**Crystals of space group P-4m2: band gaps**

Below are the band gaps of 11 crystals of space group P-4m2. They were calculated, not measured. The method was LDA, and the program was Elk 10.4.9. Structures were not relaxed in this step. They had been relaxed beforehand with PBE. Unlike the other columns, the mean atomic mass is fixed by the formula.

```
crystal   band gap (eV)  mean atomic mass (u)
ScNbO4             1.84                  33.6
GeSiC2             1.46                  31.2
AlInP2             1.37                  50.9
GaInP2             0.54                  61.6
SnC3               0.32                  38.7
Ga3AlAs4           0.30                  67.0
AlInAs2            0.27                  72.9
Ga2PN              0.00                  46.1
CdPbAs2            0.00                 117.4
CdCuS2             0.00                  60.0
HgPbSe2            0.00                 141.4
```

The table shows a tendency. A larger band gap usually comes with a lower mean atomic mass. An exception appears with Ga3AlAs4 and Ga2PN. With 0.30 eV, Ga3AlAs4 has the larger band gap, while Ga2PN has 0.00 eV. The mean atomic mass of Ga3AlAs4, 67.0 u, is higher than the 46.1 u of Ga2PN.